We ran PBE calculations in the unnamed code for 6 crystals that contain chlorine, and the table gives their volume per atom, density and band gap. The mean atomic mass is not a result of the calculations. It follows directly from the formula.

| crystal | structure | volume per atom (Å³) | density (g/cm³) | band gap (eV) | mean atomic mass (u) |
|---|---|---|---|---|---|
| Hf7Cl | P-6m2 | 21.61 | 12.339 | 0.0 | 161 |
| KBaCl3 | P6_3/mmc | 41.06 | 2.287 | 3.8 | 57 |
| ZrHCl4 | P4/mmm | 38.09 | 1.700 | 1.3 | 39 |
| Be3PdCl3 | Pm-3m | 15.36 | 3.704 | 0.0 | 34 |
| CCl2 | P-3m1 | 20.99 | 2.186 | 1.6 | 28 |
| HC2Cl5 | Pnma | 27.94 | 1.503 | 4.7 | 25 |

In most pairs, the crystal with the higher density has the smaller band gap. KBaCl3 and ZrHCl4 go against this. The density is 2.287 g/cm³ for KBaCl3 and 1.700 g/cm³ for ZrHCl4, while the band gap is 3.8 eV for KBaCl3 and 1.3 eV for ZrHCl4, so KBaCl3 has the larger band gap despite its higher density. Volumes from PBE are usually a little larger than measured, so the densities are a little low.